Values of minimum direct gap, volume per atom and effective electron mass calculated for crystals of four elements

Below are the minimum direct gap, volume per atom and effective electron mass of 17 crystals of four elements, obtained from PBEsol calculations in VASP.

<table>
<tr><th>crystal</th><th>structure</th><th>minimum direct gap (eV)</th><th>volume per atom (Å³)</th><th>electron mass (mₑ)</th></tr>
<tr><td>MgSc2GeO6</td><td>P4/mmm</td><td>1.863</td><td>10.209</td><td>0.82</td></tr>
<tr><td>ScTaSi2O8</td><td>I-4m2</td><td>3.938</td><td>10.380</td><td>1.65</td></tr>
<tr><td>Li2SnTeO6</td><td>R3</td><td>2.068</td><td>10.426</td><td>0.47</td></tr>
<tr><td>ZnIn2SnO6</td><td>R3</td><td>1.209</td><td>12.096</td><td>0.17</td></tr>
<tr><td>BaZnC2O6</td><td>R-3m</td><td>3.101</td><td>12.120</td><td>0.64</td></tr>
<tr><td>Y3AlInN5</td><td>R3m</td><td>1.367</td><td>12.742</td><td>0.39</td></tr>
<tr><td>LiHf2BiO6</td><td>I-42m</td><td>2.325</td><td>12.802</td><td>0.46</td></tr>
<tr><td>Y2ScInN4</td><td>R-3m</td><td>1.421</td><td>13.061</td><td>0.39</td></tr>
<tr><td>CsLiTa2O6</td><td>R3m</td><td>2.660</td><td>13.244</td><td>0.69</td></tr>
<tr><td>Zr2Pb4Sb2O13</td><td>Imm2</td><td>2.067</td><td>14.472</td><td>0.36</td></tr>
<tr><td>Sr2PtTeO6</td><td>C2/m</td><td>2.133</td><td>15.910</td><td>0.80</td></tr>
<tr><td>Na2ScInF6</td><td>Fm-3m</td><td>2.408</td><td>17.947</td><td>0.78</td></tr>
<tr><td>Mg2ZnCdSe4</td><td>R-3m</td><td>0.673</td><td>20.373</td><td>0.22</td></tr>
<tr><td>ScAlGa2Se6</td><td>R3</td><td>0.835</td><td>21.708</td><td>0.09</td></tr>
<tr><td>Zn3CdSe3S</td><td>R3m</td><td>1.092</td><td>22.932</td><td>0.10</td></tr>
<tr><td>Zn2Cd4SeS5</td><td>P3m1</td><td>0.637</td><td>23.402</td><td>0.11</td></tr>
<tr><td>Cd4Te2SeS</td><td>Cm</td><td>0.400</td><td>30.213</td><td>0.06</td></tr>
</table>

Ordered by volume per atom, the crystals fall roughly into the reverse order of effective electron mass. The trend does not hold for Na2ScInF6 relative to ZnIn2SnO6. The volume per atom is larger for Na2ScInF6 (17.947 Å³) than for ZnIn2SnO6 (12.096 Å³), while the effective electron mass is larger for Na2ScInF6 (0.78 mₑ) than for ZnIn2SnO6 (0.17 mₑ). The same irregularity appears for Sr2PtTeO6 relative to Y3AlInN5: a larger volume per atom of 15.910 Å³, compared with 12.742 Å³, goes with a larger effective electron mass of 0.80 mₑ, compared with 0.39 mₑ. A mean volume per atom of 25.516 Å³ is found for the 3 crystals that contain sulfur, compared with 14.106 Å³ for all others. No crystal in the table exceeds Cd4Te2SeS in volume per atom, at 30.213 Å³, and none falls below MgSc2GeO6, at 10.209 Å³.